# Crystals of space group P4/mmm: computed elastic constant C13 and mean nearest-neighbour distance

Listed below are the elastic constant C13 and mean nearest-neighbour distance of 10 crystals of space group P4/mmm. The values were calculated with MACE 0.3.16 at the MACE-MPA-0 level.

| crystal | C13 (GPa) | mean nearest-neighbour distance (Å) |
|---|---|---|
| MgCu3O4 | 157 | 2.085 |
| CaRu2PbO6 | 144 | 2.139 |
| Sr3Fe2CuO6 | 31 | 2.174 |
| MgZr2N3Cl | 45 | 2.223 |
| YBi2ClO4 | 32 | 2.418 |
| Al4NiCu | 67 | 2.480 |
| Co2RhMo | 178 | 2.616 |
| MgZnNiAu | 86 | 2.647 |
| ZnAgPt2 | 129 | 2.792 |
| Ba3CaSb2O | 13 | 2.842 |

Within this table, the mean nearest-neighbour distance shows no systematic dependence on the elastic constant C13. The upper end of the mean nearest-neighbour distance range is occupied by Ba3CaSb2O (2.842 Å) and the lower end by MgCu3O4 (2.085 Å).